Crystals that contain germanium: density, volume per atom and formation energy

Calculated density, volume per atom and formation energy are tabulated for 8 crystals that contain germanium. Calculations were done with PBE in GPAW 26.7.0.

| crystal | structure | density (g/cm³) | volume per atom (Å³) | formation energy (eV/atom) |
|---|---|---|---|---|
| LaPd2Ge3 | P6/mmm | 8.1 | 19.451 | -0.5859 |
| Ti3Si4Ge2 | C222 | 5.0 | 14.851 | -0.4802 |
| Ti2TaSi4Ge2 | P2 | 6.6 | 14.968 | -0.4658 |
| Zn2GeP2Br2 | C2 | 3.9 | 25.608 | -0.2602 |
| HfTaCo4Ge4 | Cmmm | 10.3 | 14.313 | -0.2331 |
| Mg8Si2GeSn | I4/mmm | 2.7 | 22.736 | -0.1857 |
| SiGeSn2 | P-4m2 | 4.9 | 28.843 | 0.0872 |
| Si9GeSn2 | Fmm2 | 3.2 | 24.265 | 0.1668 |

The largest volume per atom is found for SiGeSn2 (28.843 Å³), the smallest for HfTaCo4Ge4 (14.313 Å³). Where the volume per atom is larger, the density is usually lower. Against this trend, the density of SiGeSn2 (4.9 g/cm³) is higher than that of Mg8Si2GeSn (2.7 g/cm³), even though the volume per atom of SiGeSn2 (28.843 Å³) is larger than that of Mg8Si2GeSn (22.736 Å³). The density of SiGeSn2 exceeds that of Mg8Si2GeSn in spite of a larger volume per atom. This follows from the heavier atoms of SiGeSn2, with a mean atomic mass of 85 u against 37 u, since density equals mean atomic mass divided by volume per atom. Averaged over the 3 crystals that contain tin, the volume per atom is 25.281 Å³. Over the remaining crystals it is 17.838 Å³.